VASP calculations at the r2SCAN level supplied the densities of states near the Fermi level of the 8 crystals of space group Pm-3m that contain nitrogen collected here. The atomic positions and cell shapes were taken from PBE relaxations done beforehand. The mean atomic mass column is read off the formula, not computed in the runs.

\begin{tabular}{lrr}
\hline
crystal & mean atomic mass (u) & DOS within 0.2 eV of the Fermi level (states/eV per atom) \\
\hline
ZnMo3N & 73.4 & 0.64 \\
ZnCo3N & 51.2 & 0.52 \\
ZnIr3N & 131.2 & 0.76 \\
Mg4N & 22.2 & 0.35 \\
ZnRu3N & 76.5 & 0.82 \\
Mn3ZnN & 48.8 & 0.47 \\
ZnNi3N & 51.1 & 0.61 \\
Mn3GaN & 49.7 & 0.59 \\
\hline
\end{tabular}

Where the mean atomic mass is higher, the density of states near the Fermi level is usually higher too. ZnCo3N and ZnNi3N do not fit the pattern. The mean atomic mass of ZnCo3N, 51.2 u, is higher than that of ZnNi3N, 51.1 u, but its density of states near the Fermi level is lower: 0.52 states/eV per atom versus 0.61 states/eV per atom.